Table of minimum direct gap, ionisation energy, mean nearest-neighbour distance and surface energy for films with (10-10) faces

11 films with (10-10) faces were calculated with LDA in VASP 6.6.1. The table gives their minimum direct gap, ionisation energy, mean nearest-neighbour distance and surface energy.

```
crystal           crystal structure    film  minimum direct gap (eV)  ionisation energy (eV)  mean nearest-neighbour distance (Å)  surface energy (J/m²)
SiO2(10-10)                     R32   4.6 Å                      3.6                    7.41                                1.604                    1.2
AlN(10-10)                 wurtzite  10.7 Å                      2.8                    5.90                                1.830                    2.5
Al2GaInO6(10-10)              P-3m1   8.2 Å                      1.8                    6.29                                1.869                    1.3
Mg2ZnO3(10-10)                P-3m1   5.1 Å                      1.9                    6.06                                1.883                    2.0
AlP(10-10)                 wurtzite   6.6 Å                      2.0                    5.90                                2.293                    0.9
MgS(10-10)                   P6_3mc   3.4 Å                      3.5                    6.34                                2.331                    0.5
GaAs(10-10)                wurtzite   3.4 Å                      1.9                    5.47                                2.382                    0.6
Al5InSb6(10-10)                P31m  19.6 Å                      1.1                    4.94                                2.652                    0.6
MgSn2Br6(10-10)               P-31m  12.2 Å                      2.0                    6.09                                2.685                    0.2
MgTe(10-10)                wurtzite   7.9 Å                      2.5                    6.03                                2.697                    0.4
InSb(10-10)                wurtzite  15.7 Å                      0.4                    4.67                                2.777                    0.4
```

The ionisation energy ranges from 4.67 eV for InSb(10-10) to 7.41 eV for SiO2(10-10). The ionisation energy and the minimum direct gap tend to increase together across the table. The trend breaks for Al2GaInO6(10-10) and AlN(10-10). Although the ionisation energy of Al2GaInO6(10-10) is higher, at 6.29 eV against 5.90 eV, its minimum direct gap of 1.8 eV is smaller than the 2.8 eV of AlN(10-10). Al2GaInO6(10-10): ionisation energy 6.29 eV, minimum direct gap 1.8 eV. MgS(10-10): ionisation energy 6.34 eV, minimum direct gap 3.5 eV. Close in ionisation energy, far apart in minimum direct gap. Averaged over the 3 crystals that contain oxygen, the ionisation energy is 6.59 eV. The remaining entries average 5.67 eV.